The distance to the site's neighbours and density of states near the Fermi level shown here for 9 point defects in crystals that contain titanium come from r2SCAN calculations run in VASP.

```
crystal     crystal structure                      defect  mean distance to neighbours (Å)  DOS within 0.4 eV of the Fermi level (states/eV per atom)
Ti                        hcp                    4.17% Mg                             2.93                                                        1.1
TiAl3              Cu3Au type  Hf-doped, cell of 32 atoms                             2.84                                                        0.5
Ti2AlN               P6_3/mmc                      25% Si                             2.82                                                        0.4
TiVSi2                   Pmmm                     12.5% W                             2.73                                                        0.6
Zr4TiN5                  R-3m                     6.67% S                             2.51                                                        0.4
Zr4HfTi2N7                 Cm                     7.14% C                             2.22                                                        0.3
HfTi2N3                I4/mmm  Mo-doped, cell of 30 atoms                             2.21                                                        0.4
Ti4WC5                   R-3m                       20% N                             2.19                                                        0.3
Zr2Ti3N5                 R-3m   V-doped, cell of 40 atoms                             2.15                                                        0.4
```

In most cases, the crystals with a larger distance to the site's neighbours also show a higher density of states near the Fermi level. Compare Zr4HfTi2N7 with 7.14% C with V-doped Zr2Ti3N5. Although the distance to the site's neighbours of Zr4HfTi2N7 with 7.14% C is larger (2.22 Å against 2.15 Å), its density of states near the Fermi level is lower, at 0.3 states/eV per atom against 0.4 states/eV per atom. The mean distance to the site's neighbours is 2.29 Å across the 3 crystals that contain zirconium, compared with 2.62 Å across the others.